The distance to the site's neighbours and density of states near the Fermi level below are computed values. We got them with PBE in VASP, for 14 point defects in crystals that contain selenium.

\begin{tabular}{lrrrr}
\hline
crystal & crystal structure & defect & mean distance to neighbours (Å) & DOS within 0.4 eV of the Fermi level (states/eV per atom) \\
\hline
CuSe2 & Pnnm & 12.5\% S & 2.42 & 0.49 \\
MgCdSn2Se4 & Cmmm & 6.25\% Cl & 3.08 & 0.12 \\
HfTiSe2S2 & – & 25\% In, sheet & 2.71 & 0.17 \\
ZrSe & NiAs type & Hf-doped, cell of 36 atoms & 2.74 & 0.41 \\
HgPt2Se3 & P-3m1 & 25\% Sb & 3.02 & 0.22 \\
HfTaSe4 & – & 12.5\% Bi, sheet & 3.02 & 0.41 \\
Cd3TeSe2 & P-3m1 & Br-doped, cell of 24 atoms & 3.08 & 0.15 \\
NbSe2 & – & 12.5\% As, sheet & 2.62 & 0.82 \\
TaWSe4 & – & 25\% Sb, sheet & 2.79 & 0.35 \\
NbSbSe4 & – & 16.7\% Pb, sheet & 3.01 & 0.29 \\
CoSe2 & Pa-3 & 12.5\% Cl & 2.53 & 0.63 \\
ZrPtTe2Se2 & – & 12.5\% Bi, sheet & 2.89 & 0.24 \\
PdSe2 & Pa-3 & 12.5\% Cl & 2.72 & 0.55 \\
TaMoSe4 & – & 25\% Bi, sheet & 2.85 & 0.40 \\
\hline
\end{tabular}

The density of states near the Fermi level and the distance to the site's neighbours mostly pull in opposite directions. The crystals with the higher density of states near the Fermi level tend to have the smaller distance to the site's neighbours. Here's an exception. The density of states near the Fermi level of HfTaSe4 with 12.5% Bi, 0.41 states/eV per atom, is higher than the 0.17 states/eV per atom of HfTiSe2S2 with 25% In. Even so, the distance to the site's neighbours of HfTaSe4 with 12.5% Bi is larger: 3.02 Å, where HfTiSe2S2 with 25% In has 2.71 Å. For the density of states near the Fermi level, the two ends are NbSe2 with 12.5% As at 0.82 states/eV per atom and MgCdSn2Se4 with 6.25% Cl at 0.12 states/eV per atom.